Table of Poisson's ratio and mean nearest-neighbour distance for crystals of space group Pm

Using UPET 0.3.1 with PET-OMat-S, I obtained Poisson's ratio and mean nearest-neighbour distance for 10 crystals of space group Pm. These are listed in the table.

```
crystal     Poisson's ratio  mean nearest-neighbour distance (Å)
Ni3PdSi4               0.33                                2.320
CoPt3Si3Ge             0.32                                2.383
NiPdPt2Si4             0.33                                2.388
Nb3VB4                 0.20                                2.111
Cd3Pt3SnSb             0.38                                2.732
Al4PN3                 0.25                                1.957
CoNiSiGe               0.31                                2.313
CoPd3Si3Ge             0.33                                2.395
CoNi3Si3Ge             0.32                                2.299
CuAg5Sn2               0.40                                2.898
```

Of all the crystals, CuAg5Sn2 has the largest mean nearest-neighbour distance, at 2.898 Å, and Al4PN3 has the smallest, at 1.957 Å. In most cases I see a larger mean nearest-neighbour distance go along with a higher Poisson's ratio.

An exception is Ni3PdSi4: its Poisson's ratio (0.33) is higher than that of CoPt3Si3Ge (0.32), yet its mean nearest-neighbour distance (2.320 Å) is smaller than that of CoPt3Si3Ge (2.383 Å). When only one element is replaced by the next heavier one in its group, the mean nearest-neighbour distance does not change in one direction: CoNi3Si3Ge 2.299 Å, CoPd3Si3Ge 2.395 Å, CoPt3Si3Ge 2.383 Å. Calculations of this kind say nothing about whether each of these crystals can be made, and some exist only on paper.